Here are 14 films with (10-10) faces with their surface energy and net spin moment per atom. The values come from PBEsol calculations run in Quantum ESPRESSO.

```
crystal	crystal structure	film	surface energy (J/m²)	net moment per atom (μB)
CrFe2(10-10)	P-3m1	13.7 Å	3.294	1.29
Ti2CrN3(10-10)	P-3m1	5.1 Å	2.694	0.13
FeNi(10-10)	R-3m	4.3 Å	2.631	1.78
Ni(10-10)	hcp	6.4 Å	2.386	0.69
FePd(10-10)	NiAs type	4.6 Å	1.760	1.65
FeGe(10-10)	P6/mmm	15.6 Å	1.631	0.76
FeSb(10-10)	NiAs type	3.4 Å	1.156	1.19
CoAg(10-10)	NiAs type	6.9 Å	1.033	0.88
MnSb(10-10)	NiAs type	10.3 Å	1.032	1.60
CrPdSb2(10-10)	P-3m1	10.6 Å	0.905	0.74
Mn2NiO3(10-10)	P-3m1	5.3 Å	0.881	1.62
CdCoO2(10-10)	R-3m	4.4 Å	0.844	0.63
CrFeTe2(10-10)	P-3m1	13.9 Å	0.800	1.00
MnNiTe2(10-10)	P-3m1	13.9 Å	0.543	0.83
```

In this set, knowing the surface energy doesn't tell you much about the net spin moment per atom. Of all the crystals listed, FeNi(10-10) has the largest net spin moment per atom and Ti2CrN3(10-10) the smallest net spin moment per atom: 1.78 μB and 0.13 μB, respectively.